# Calculated mean nearest-neighbour distance, maximum zone-centre phonon frequency without LO shift and formation energy of crystals that contain germanium

Using PET-OMat-S in UPET 0.3.1, I worked out the mean nearest-neighbour distance, maximum zone-centre phonon frequency without LO shift and formation energy for 12 crystals that contain germanium, and these calculated values make up the table below. Unlike the other columns, the mean atomic mass comes straight from the formula rather than from the calculations.

\begin{tabular}{lrrrrr}
\hline
crystal & structure & mean nearest-neighbour distance (Å) & max. phonon at Γ, no LO shift (cm⁻¹) & mean atomic mass (u) & formation energy (eV/atom) \\
\hline
ZrTaGe2 & R-3m & 2.6627 & 243.6 & 104 & -0.35 \\
Ni6Si5Ge & Pmm2 & 2.3483 & 410.0 & 47 & -0.40 \\
ZrSi5Ge3C3 & Pm & 2.0697 & 811.6 & 40 & 0.22 \\
W6Si2Ge & P-62m & 2.5976 & 367.1 & 137 & 0.11 \\
W4Si7Ge & Pm & 2.6095 & 418.9 & 84 & -0.27 \\
CoIrSiGe & Pmm2 & 2.4028 & 327.2 & 88 & -0.23 \\
NaCdAu2Ge2 & Imm2 & 2.7479 & 179.5 & 112 & -0.17 \\
LaGePb & P-6m2 & 3.0484 & 152.3 & 140 & -0.43 \\
VPtSiGe & Pm & 2.4862 & 402.9 & 87 & -0.38 \\
Co6Ni2SiGe3 & P3m1 & 2.3565 & 355.4 & 60 & -0.20 \\
Pt4Si3Ge & Pm & 2.4431 & 392.1 & 117 & -0.61 \\
AuPd2Ge & Heusler & 2.7644 & 148.6 & 121 & -0.23 \\
\hline
\end{tabular}

The data suggest that the mean atomic mass tends to increase with the mean nearest-neighbour distance, even if not every crystal follows this. W4Si7Ge goes against this. Its mean nearest-neighbour distance is larger than that of Pt4Si3Ge (2.6095 Å against 2.4431 Å), yet its mean atomic mass is lower (84 u against 117 u).